**Values of band gaps for crystals of space group Imm2 that contain tellurium**

The following table covers 8 crystals of space group Imm2 that contain tellurium. It shows their calculated band gaps, obtained with r2SCAN+rVV10 in VASP 6.6.1. These results rest on structures relaxed with PBE, which is another method than the one used here. Unlike the other columns, the mean atomic mass was not computed. It is simply read off from the formula.

\begin{tabular}{lrr}
\hline
crystal & mean atomic mass (u) & band gap (eV) \\
\hline
ScSbTeS2 & 71.69 & 0.6 \\
InSbTeS2 & 85.66 & 0.3 \\
TiSnAs2Te2 & 95.27 & 0.0 \\
Mg2HgTe3 & 105.33 & 1.5 \\
Mn2HgTe3 & 115.54 & 0.5 \\
Zn2HgTe3 & 119.02 & 0.7 \\
Cd2HgTe3 & 134.70 & 0.4 \\
HgPb2Te3 & 166.30 & 0.0 \\
\hline
\end{tabular}

Knowing the mean atomic mass of a crystal here tells us little about its band gap. The two are not clearly related.